Films that contain nickel: calculated surface energy and minimum direct gap

We report the surface energy and minimum direct gap of 7 films that contain nickel, calculated at the r2SCAN+rVV10 level with the unnamed plane-wave code.

| crystal | crystal structure | film | surface energy (J/m²) | minimum direct gap (eV) |
|---|---|---|---|---|
| TiNiGe(110) | half-Heusler | 7.9 Å | 2.636 | 0.23 |
| HfNiGe(110) | half-Heusler | 8.2 Å | 2.629 | 0.35 |
| LaNiBi(110) | half-Heusler | 9.4 Å | 1.125 | 0.46 |
| Y2ZnNiO6(11-20) | R-3 | 8.1 Å | 1.579 | 0.73 |
| MgNiO3(0001) | R-3 | 18.0 Å | 1.199 | 1.20 |
| SrNiO3(10-10) | P6_3mc | 18.5 Å | 0.897 | 1.80 |
| BaNiF6(11-20) | R-3m | 7.3 Å | 0.402 | 2.25 |

- In broad terms, the surface energy tends to be lower where the minimum direct gap is larger.
- Comparing Y2ZnNiO6(11-20) with LaNiBi(110) illustrates a departure from the trend. With a minimum direct gap of 0.73 eV against 0.46 eV, Y2ZnNiO6(11-20) might be expected to follow the pattern, yet its surface energy of 1.579 J/m² is higher than the 1.125 J/m² found for LaNiBi(110).
- Values of the minimum direct gap range from 0.23 eV for TiNiGe(110) to 2.25 eV for BaNiF6(11-20).